Crystals that contain germanium: mean nearest-neighbour distance, formation energy and density

Using the unnamed code and PBE, I worked out the mean nearest-neighbour distance, formation energy and density of 9 crystals that contain germanium. The results are gathered in the table. The mean atomic mass is not a result of the calculations. I read it off the formula.

| crystal | structure | mean nearest-neighbour distance (Å) | formation energy (eV/atom) | mean atomic mass (u) | density (g/cm³) |
|---|---|---|---|---|---|
| Si3GeO8 | P4/mmm | 2.0021 | −1.341 | 23.7 | 4.727 |
| Hf3GeO8 | P4/mmm | 2.1789 | −2.714 | 61.3 | 9.504 |
| Si3Ge2SnN8 | Pm | 1.7869 | −0.388 | 32.9 | 4.468 |
| Si5Ge2SnC4 | P3m1 | 1.9921 | 0.341 | 37.7 | 4.272 |
| GeSnO4 | Immm | 1.9498 | −1.555 | 42.6 | 6.321 |
| Ga4GeS8 | C2/m | 2.3130 | −0.460 | 46.8 | 3.223 |
| CoNiCuGe2 | Pm | 2.4326 | −0.187 | 65.3 | 8.251 |
| CuGeO2 | P4/nmm | 2.0408 | −0.735 | 42.0 | 4.772 |
| CoNiSiGe | P2_1 | 2.3688 | −0.322 | 54.6 | 7.591 |

- Hf3GeO8 has the highest density here (9.504 g/cm³), while Ga4GeS8 sits at the other end with 3.223 g/cm³.
- Crystals with a higher density mostly turn out to have a higher mean atomic mass as well.
- Si3GeO8 and Ga4GeS8 break the pattern. With 4.727 g/cm³, Si3GeO8 has the higher density (against 3.223 g/cm³ for Ga4GeS8), while its mean atomic mass of 23.7 u is lower than the 46.8 u of Ga4GeS8.
- The lower density of Ga4GeS8 compared with Si3GeO8 comes down to volume alone. Its atoms are heavier, but they also take up more room, 24.1 Å³ per atom against 8.3 Å³. Dividing mean atomic mass by volume per atom gives the density, and the larger volume tips the balance.
- Nearly equal densities need not mean similar mean atomic masses. Si3GeO8 has 4.727 g/cm³ and 23.7 u, CuGeO2 has 4.772 g/cm³ and 42.0 u.

I should mention that PBE usually overestimates volumes slightly, and the densities therefore come out slightly too low. Calculations like these cannot tell us whether all of these crystals can actually be made, and some of them exist only on paper.